## Calculated lattice parameter a, band gap and density of crystals of space group R-3c that contain sulfur

We calculated the lattice parameter a, band gap and density of 8 crystals of space group R-3c that contain sulfur. The calculations used r2SCAN and were run in VASP 6.6.1. The formula alone gives the mean atomic mass. No calculation was needed for it.

| crystal | a (Å) | band gap (eV) | mean atomic mass (u) | density (g/cm³) |
|---|---|---|---|---|
| Lu2S3 | 6.7262 | 2.87 | 89.2 | 6.229 |
| LaAlS3 | 6.7541 | 1.78 | 52.4 | 4.253 |
| In2S3 | 6.6028 | 1.01 | 65.2 | 4.849 |
| CdCS3 | 6.0267 | 0.92 | 44.1 | 3.626 |
| ZnCS3 | 5.7511 | 0.77 | 34.7 | 3.344 |
| LaCrS3 | 6.7853 | 0.72 | 57.4 | 4.700 |
| TeS3 | 6.7036 | 0.00 | 55.9 | 4.302 |
| Fe2S3 | 5.8179 | 0.00 | 41.6 | 5.043 |

- The largest lattice parameter a belongs to LaCrS3, at 6.7853 Å. The smallest belongs to ZnCS3, at 5.7511 Å.
- In general, a higher mean atomic mass goes with a larger lattice parameter a.
- In2S3 and LaAlS3 break the tendency. With 65.2 u, In2S3 has a higher mean atomic mass than LaAlS3, which has 52.4 u. Yet the lattice parameter a of In2S3, 6.6028 Å, is smaller than that of LaAlS3, 6.7541 Å.
- Likewise, Lu2S3 and LaCrS3 run against the tendency. For Lu2S3, the mean atomic mass is 89.2 u and the lattice parameter a is 6.7262 Å. For LaCrS3, the values are 57.4 u and 6.7853 Å. So Lu2S3 has the higher mean atomic mass but the smaller lattice parameter a.